All values in the table were calculated with PBEsol in GPAW 26.7.0 and give the band gap and bulk modulus of 15 crystals of space group P-43m.

<table>
<tr><th>crystal</th><th>band gap (eV)</th><th>bulk modulus (GPa)</th></tr>
<tr><td>Rb3KNa4Te4</td><td>1.94</td><td>16</td></tr>
<tr><td>AlIn3P4</td><td>1.21</td><td>73</td></tr>
<tr><td>Zr3HfPt4Ge4</td><td>1.20</td><td>160</td></tr>
<tr><td>Al4AsP3</td><td>1.15</td><td>83</td></tr>
<tr><td>CuAg3I4</td><td>1.05</td><td>40</td></tr>
<tr><td>Zn3CdTe4</td><td>1.05</td><td>49</td></tr>
<tr><td>Li4Zn4AsP3</td><td>0.89</td><td>68</td></tr>
<tr><td>Mg3Ag2Te4</td><td>0.81</td><td>41</td></tr>
<tr><td>Li4Mg4BiAs3</td><td>0.59</td><td>44</td></tr>
<tr><td>AlIn3N4</td><td>0.49</td><td>152</td></tr>
<tr><td>BeHg3S4</td><td>0.43</td><td>68</td></tr>
<tr><td>AlIn3As4</td><td>0.22</td><td>61</td></tr>
<tr><td>SiGe7</td><td>0.17</td><td>72</td></tr>
<tr><td>GaIn3As4</td><td>0.00</td><td>60</td></tr>
<tr><td>Li4Ga4Si3Ge</td><td>0.00</td><td>62</td></tr>
</table>

The bulk modulus ranges from 16 GPa for Rb3KNa4Te4 to 160 GPa for Zr3HfPt4Ge4. The bulk modulus and the band gap show no clear relation in this table. Going down the group in AlIn3N4 152 GPa, AlIn3P4 73 GPa, AlIn3As4 61 GPa, with only one element replaced, the bulk modulus decreases throughout. The bulk modulus of AlIn3P4 (73 GPa) is close to that of SiGe7 (72 GPa), whereas their band gap differs clearly, at 1.21 eV and 0.17 eV. Crystals that contain tellurium (3 in the table) average 35 GPa in bulk modulus, the others 79 GPa.

With PBEsol, band gaps usually come out smaller than in measurements.